Values of cohesive energies for crystals that contain gallium

In the following table, 16 crystals that contain gallium are compared by their cohesive energies, as calculated with RPA@HF in VASP. For the relaxation of the structures, which was done first, r2SCAN was used. The chemical formula fixes the mean atomic mass, so this quantity requires no calculation.

| crystal | structure | mean atomic mass (u) | cohesive energy (eV/atom) |
|---|---|---|---|
| Ga2S3 | Imm2 | 47.1 | 3.5 |
| Li3Al2GaO6 | Cm | 20.0 | 4.8 |
| GaAgSe2 | P-4m2 | 83.9 | 2.9 |
| LiGaO2 | R3m | 27.2 | 4.2 |
| GaAlN2 | P3m1 | 31.2 | 4.8 |
| GaAs | zinc blende | 72.3 | 3.0 |
| GaAgO2 | P3m1 | 52.4 | 3.7 |
| GaP | zinc blende | 50.3 | 3.4 |
| GaAgO2 | R-3m | 52.4 | 3.8 |
| Be2GaCuS4 | I-42m | 34.9 | 3.9 |
| GaAlN2 | Pmc2_1 | 31.2 | 4.8 |
| Ga2Se3 | Imm2 | 75.3 | 3.1 |
| GaSb | zinc blende | 95.7 | 2.7 |
| GaN | zinc blende | 41.9 | 4.1 |
| GaN | rock salt | 41.9 | 3.6 |
| Ga2Te3 | Imm2 | 104.4 | 2.6 |

A higher mean atomic mass tends to go with a lower cohesive energy, although the relation is not strict. Compared with Ga2S3, GaAgO2 (R-3m) has a higher mean atomic mass (52.4 u versus 47.1 u) but a higher cohesive energy (3.8 eV/atom versus 3.5 eV/atom), contrary to the general pattern. For the 3 crystals that contain aluminium, the mean cohesive energy comes to 4.8 eV/atom, whereas the other crystals average 3.4 eV/atom.